**Point defects in crystals that contain gallium: calculated change in volume per atom and distance to the site's neighbours**

In this example we consider 6 point defects in crystals that contain gallium. For each of them the change in volume per atom and distance to the site's neighbours were calculated at the r2SCAN level using VASP 6.6.1, and the results are collected in the following table.

```
crystal  crystal structure                      defect  change in volume (%)  mean distance to neighbours (Å)
GaInAs2              P-4m2  Si-doped, cell of 32 atoms                   0.5                            2.423
Ga2CdS4             spinel                      25% Sb                   2.6                            2.603
Ga2AsP               P-4m2  Sb-doped, cell of 32 atoms                   1.6                            2.574
Ta3Ga2              P4/mbm  Pb-doped, cell of 30 atoms                   2.0                            2.789
Ga4As3N                 Cm                    8.33% Ge                   0.0                            2.447
GaMo2C            P6_3/mmc                       25% N                  -0.1                            2.099
```

The distance to the site's neighbours ranges from 2.099 Å for GaMo2C with 25% N to 2.789 Å for Pb-doped Ta3Ga2. The table suggests a connection between distance to the site's neighbours and change in volume per atom. Crystals with a larger distance to the site's neighbours usually show a larger change in volume per atom as well. Not every crystal fits this picture. For Pb-doped Ta3Ga2 the distance to the site's neighbours is 2.789 Å, which is larger than the 2.603 Å of Ga2CdS4 with 25% Sb, but for Ga2CdS4 with 25% Sb the change in volume per atom is 2.6 %, and that of Pb-doped Ta3Ga2, 2.0 %, is smaller.